**Formation energy and volume per atom calculated for crystals that contain iron**

Using VASP 6.6.1, we computed the formation energy and volume per atom of 20 crystals that contain iron at the PBE+U level. The results are listed in the table.

| crystal | formation energy (eV/atom) | volume per atom (Å³) |
|---|---|---|
| Hf2FeO5 (Cmcm) | −3.38 | 13.7 |
| Na2ScFeF7 (Imma) | −3.37 | 14.2 |
| Y2FeO4 (Pbca) | −3.23 | 13.3 |
| AlFe2F9 (P-3m1) | −3.07 | 13.8 |
| Ca3YFeO6 (R-3c) | −3.04 | 13.1 |
| Al7FeSb4O18 (P2) | −2.74 | 12.3 |
| SrLuFe2O5 (Pmma) | −2.59 | 12.8 |
| InFeF4 (C2/c) | −2.45 | 15.8 |
| Mn2Cr3FeO8 (R-3m) | −2.21 | 11.4 |
| CaFe2Ge2O8 (P-3) | −2.17 | 15.1 |
| LiFeGe2O6 (C2/c) | −2.07 | 11.3 |
| VFeSnO6 (P4_2nm) | −2.00 | 11.2 |
| Na4Mn3FeO8 (P2/m) | −1.97 | 11.2 |
| LiFeO2 (Fd-3m) | −1.96 | 9.4 |
| Mn2FeReO6 (P2_1/c) | −1.90 | 11.2 |
| ZnFeCoO4 (P4_122) | −1.62 | 10.4 |
| Na4Fe2NiO6 (C2/m) | −1.53 | 14.0 |
| Cs5KFe2O5 (Cm) | −1.43 | 26.2 |
| EuAl4Fe4Pt4 (I4/mmm) | −0.51 | 15.8 |
| EuFeCo4 (Immm) | 0.09 | 14.6 |

We find no evident connection between the volume per atom and the formation energy for this set of crystals. Values of the formation energy span the interval between −3.38 eV/atom, found for Hf2FeO5, and 0.09 eV/atom, found for EuFeCo4. The volume per atom of AlFe2F9 (13.8 Å³) is close to that of Na4Fe2NiO6 (14.0 Å³), while the formation energy of AlFe2F9 (−3.07 eV/atom) departs clearly from that of Na4Fe2NiO6 (−1.53 eV/atom).

Calculations of this kind do not show whether all of these crystals can be made, and some of them exist only on paper.